**Sheets that contain platinum, calculated band gap, effective hole mass and mean nearest-neighbour distance**

Calculated values (PBE, VASP) of the band gap, effective hole mass and mean nearest-neighbour distance for 8 sheets that contain platinum follow.

| crystal | band gap (eV) | hole mass (mₑ) | mean nearest-neighbour distance (Å) |
|---|---|---|---|
| Pd2Pt2Te3Se4S | 1.31 | 1.5 | 2.45 |
| ZrPt2Se2S4 | 1.15 | 1.4 | 2.44 |
| Pd2Pt2TeSe4S3 | 1.31 | 1.1 | 2.34 |
| PdPtTe2Se2 | 1.25 | 0.8 | 2.51 |
| ZrTiPt2S8 | 0.65 | 0.6 | 2.44 |
| Zr2PtSe2S4 | 1.10 | 0.5 | 2.49 |
| ZrPtSe3S | 0.56 | 0.3 | 2.53 |
| HfPtSe3S | 0.56 | 0.3 | 2.53 |

Crystals with a larger effective hole mass mostly have a larger band gap as well. ZrPt2Se2S4 and Pd2Pt2TeSe4S3 do not fit. The effective hole mass is larger for ZrPt2Se2S4 (1.4 mₑ against 1.1 mₑ), while the band gap of ZrPt2Se2S4 is smaller (1.15 eV against 1.31 eV).